## Table of minimum direct gap and ionisation energy for films that contain lithium

We calculated the minimum direct gap and ionisation energy of 15 films that contain lithium with HSE06@PBE, using GPAW. The results are listed below. Structure relaxation was done separately, with PBEsol, before these runs.

```
crystal         crystal structure    film  minimum direct gap (eV)  ionisation energy (eV)
Li2S(110)            antifluorite  12.0 Å                     4.51                   6.099
LiInSe2(110)                I-42d   6.3 Å                     2.74                   6.371
LiHC2O2(010)                  P-1   9.4 Å                     4.47                   7.255
NaLi2H3(10-10)              P-3m1  10.5 Å                     3.41                   4.232
Na3LiS4(11-20)              P-6m2   6.5 Å                     2.37                   4.841
Li2GeO3(100)               Cmc2_1   4.8 Å                     5.47                   7.424
LiBr(001)               rock salt  10.8 Å                     6.11                   7.402
RbLiS(100)                 P4/nmm   6.5 Å                     3.03                   4.647
Li2HfO3(010)                 C2/c   4.5 Å                     3.60                   5.918
Li2PtF6(001)             P4_2/mnm   9.2 Å                     4.71                   8.533
LiAgTe(110)          half-Heusler   9.2 Å                     2.01                   4.843
LiBeBO3(010)                  P-1  11.9 Å                     6.46                   7.471
LiCl(110)               rock salt  16.1 Å                     6.40                   7.668
LiZnN(110)           half-Heusler  10.3 Å                     1.69                   4.632
LiF(001)                rock salt  10.0 Å                     8.84                   9.443
```

There is a tendency for the minimum direct gap to be larger when the ionisation energy is higher. The tendency does not hold for LiAgTe(110) and NaLi2H3(10-10). Although LiAgTe(110) has a higher ionisation energy (4.843 eV against 4.232 eV), its minimum direct gap of 2.01 eV is smaller than the 3.41 eV of NaLi2H3(10-10). The same happens with LiInSe2(110) and Li2HfO3(010): LiInSe2(110) has the higher ionisation energy, 6.371 eV versus 5.918 eV, while its minimum direct gap, 2.74 eV, is smaller than that of Li2HfO3(010), 3.60 eV.